Calculated density and mean nearest-neighbour distance of crystals that contain cadmium

We calculated the density and mean nearest-neighbour distance of 15 crystals that contain cadmium with Stillinger-Weber in LAMMPS. The results are collected in the table.

```
crystal              density (g/cm³)  mean nearest-neighbour distance (Å)
Cd4Te3Se (R3m)                 5.850                               2.7303
Cd2Hg2Se3S (Pm)                6.840                               2.5828
Zn3Cd2Se2S3 (Cm)               4.877                               2.4119
Zn3Cd3Te4SeS (P1)              5.619                               2.5656
Cd3Hg3Te4Se2 (P3m1)            7.022                               2.7141
ZnCd4S5 (Cm)                   4.723                               2.4549
Cd4SeS3 (R3m)                  5.081                               2.5350
Zn3CdTe3S (Pm)                 5.489                               2.5371
Zn5CdSe3S3 (Cm)                4.814                               2.3948
Cd6Hg2Te6SeS (R3m)             6.354                               2.6788
Cd4HgS5 (P3m1)                 5.407                               2.5274
ZnCd2S3 (Imm2)                 4.647                               2.4106
ZnCd5S6 (R3)                   4.736                               2.4538
Cd6TeSe2S3 (Cm)                5.381                               2.5678
Zn3CdTeSe2S (Cm)               5.269                               2.4643
```

As a tendency, the mean nearest-neighbour distance is larger for the crystals with a higher density. Cd2Hg2Se3S does not follow this tendency: its density is higher than that of Cd4Te3Se (6.840 g/cm³ compared with 5.850 g/cm³), yet its mean nearest-neighbour distance is smaller (2.5828 Å compared with 2.7303 Å).